We calculated substitution energy and density of states near the Fermi level for 7 oxygen-doped crystals with r2SCAN, using the unnamed plane-wave code, and put the results in the table below.

```json
[
  {"crystal": "VRuN", "crystal structure": "I-4m2", "defect": "O-doped, cell of 30 atoms", "substitution energy (eV)": -1.564, "DOS within 0.4 eV of the Fermi level (states/eV per atom)": 0.732},
  {"crystal": "V3GeN", "crystal structure": "Cmcm", "defect": "O-doped, cell of 30 atoms", "substitution energy (eV)": -0.841, "DOS within 0.4 eV of the Fermi level (states/eV per atom)": 0.708},
  {"crystal": "Nb2CN", "crystal structure": "Imm2", "defect": "O-doped, cell of 32 atoms", "substitution energy (eV)": -2.189, "DOS within 0.4 eV of the Fermi level (states/eV per atom)": 0.446},
  {"crystal": "Hf5N4", "crystal structure": "R-3m", "defect": "O-doped, cell of 36 atoms", "substitution energy (eV)": -0.931, "DOS within 0.4 eV of the Fermi level (states/eV per atom)": 0.398},
  {"crystal": "ZrH2", "crystal structure": "I4/mmm", "defect": "O-doped, cell of 48 atoms", "substitution energy (eV)": -3.894, "DOS within 0.4 eV of the Fermi level (states/eV per atom)": 0.264},
  {"crystal": "Zr4HfC2N3", "crystal structure": "Cm", "defect": "O-doped, cell of 30 atoms", "substitution energy (eV)": -3.073, "DOS within 0.4 eV of the Fermi level (states/eV per atom)": 0.253},
  {"crystal": "La2PN", "crystal structure": "R-3m", "defect": "O-doped, +1% biaxial strain in the (0001) plane, cell of 28 atoms", "substitution energy (eV)": -3.651, "DOS within 0.4 eV of the Fermi level (states/eV per atom)": 0.120}
]
```

There's a general trend here: the higher the substitution energy, the higher the density of states near the Fermi level, more or less. O-doped V3GeN and O-doped VRuN don't follow the trend. The substitution energy of O-doped V3GeN is −0.841 eV, that of O-doped VRuN −1.564 eV, yet O-doped V3GeN has the lower density of states near the Fermi level: 0.708 states/eV per atom against 0.732 states/eV per atom. O-doped VRuN has the highest density of states near the Fermi level here, 0.732 states/eV per atom. At the other end is O-doped La2PN, with 0.120 states/eV per atom. A note on the defects: they are neutral, and the energies assume atoms are exchanged with the pure elements.